Listed below are the formation energy and density of states near the Fermi level of 11 crystals that contain zirconium, as calculated using LDA and the SIESTA code. The present calculations give no indication of whether every crystal considered can be synthesised. Some exist only as hypothetical structures.

\begin{tabular}{lrrr}
\hline
crystal & structure & formation energy (eV/atom) & DOS within 0.2 eV of the Fermi level (states/eV per atom) \\
\hline
ZrSe2 & P6\_3/mmc & -1.251 & 0.27 \\
ZrTiMoC & P-6m2 & -0.287 & 0.90 \\
ZrHf3N4 & Pm-3m & -2.438 & 0.30 \\
ZrHfTiTe6 & R3 & -0.816 & 0.39 \\
ZrV2 & cubic Laves & 0.033 & 1.74 \\
Sr2Zr2Te3Se3 & Amm2 & -1.341 & 0.20 \\
Zr3MoN4 & P-6m2 & -1.930 & 0.56 \\
ZrHfW2Mo2 & Imm2 & -0.141 & 0.48 \\
ZrAl3 & Cu3Au type & -0.497 & 0.45 \\
Zr2TaWSi4 & Pm & -0.602 & 0.59 \\
Zr3TiN4 & R-3m & -2.385 & 0.32 \\
\hline
\end{tabular}

Among the crystals considered, ZrV2 has the highest density of states near the Fermi level (1.74 states/eV per atom) and Sr2Zr2Te3Se3 the lowest (0.20 states/eV per atom). Crystals with a higher formation energy tend to have a higher density of states near the Fermi level as well. An exception is ZrHfTiTe6: its formation energy (-0.816 eV/atom) is higher than that of Zr3MoN4 (-1.930 eV/atom), yet its density of states near the Fermi level (0.39 states/eV per atom) is lower than that of Zr3MoN4 (0.56 states/eV per atom).